### Computed density of states near the Fermi level, mean nearest-neighbour distance and density across crystals of two elements

The density of states near the Fermi level, mean nearest-neighbour distance and density of 10 crystals of two elements were computed in SIESTA at the AM05 level and are listed here. The mean atomic mass is not a calculated result but follows from the formula.

| crystal | structure | DOS within 0.2 eV of the Fermi level (states/eV per atom) | mean atomic mass (u) | mean nearest-neighbour distance (Å) | density (g/cm³) |
|---|---|---|---|---|---|
| VH | rock salt | 0.765 | 26 | 1.953 | 5.8 |
| Ti2N | I4_1/amd | 0.418 | 37 | 2.036 | 4.9 |
| V2C | CdI2 type | 0.503 | 38 | 2.008 | 5.9 |
| SrMg | CsCl type | 0.818 | 56 | 3.578 | 2.6 |
| Ga4In | P4/nbm | 0.382 | 79 | 2.716 | 6.3 |
| Al2W | antifluorite | 1.118 | 79 | 2.621 | 7.1 |
| Al2Au | antifluorite | 0.298 | 84 | 2.604 | 7.7 |
| SrPd2 | cubic Laves | 0.441 | 100 | 2.902 | 8.5 |
| NiPt | R-3m | 1.556 | 127 | 2.603 | 16.3 |
| CuPt | R-3m | 0.406 | 129 | 2.633 | 16.2 |

Of all entries, NiPt reaches the highest density of states near the Fermi level (1.556 states/eV per atom) and Al2Au the lowest (0.298 states/eV per atom). The density of states near the Fermi level does not follow the mean nearest-neighbour distance in any clear way here. NiPt and CuPt have nearly the same mean nearest-neighbour distance, 2.603 Å and 2.633 Å, but clearly different densities of states near the Fermi level: 1.556 states/eV per atom and 0.406 states/eV per atom.